# Calculated formation energy, Poisson's ratio and transverse speed of sound of crystals of space group P3m1

We consider 6 crystals of space group P3m1. Their formation energy, Poisson's ratio and transverse speed of sound, given in the table, are results of PBEsol calculations carried out in SIESTA.

```
crystal,formation energy (eV/atom),Poisson's ratio,transverse speed of sound (km/s)
Cd8TeSe7,-0.532,0.376,1.57
MgHg2Te3,-0.356,0.373,1.37
MgCdHgTe3,-0.423,0.366,1.49
AlInSbN,-0.071,0.354,2.05
Zn2TeSe,-0.405,0.331,1.99
Si5Pb,0.239,0.280,2.95
```

In most cases, the crystals whose Poisson's ratio is higher are those whose formation energy is lower. Consider, as a counterexample, MgHg2Te3 and MgCdHgTe3. The Poisson's ratio is 0.373 for MgHg2Te3 and 0.366 for MgCdHgTe3, whereas the formation energy is -0.356 eV/atom and -0.423 eV/atom, so the formation energy of MgHg2Te3 is higher despite its higher Poisson's ratio. Of the crystals in the table, Si5Pb has the highest formation energy, at 0.239 eV/atom, and Cd8TeSe7 the lowest, at -0.532 eV/atom.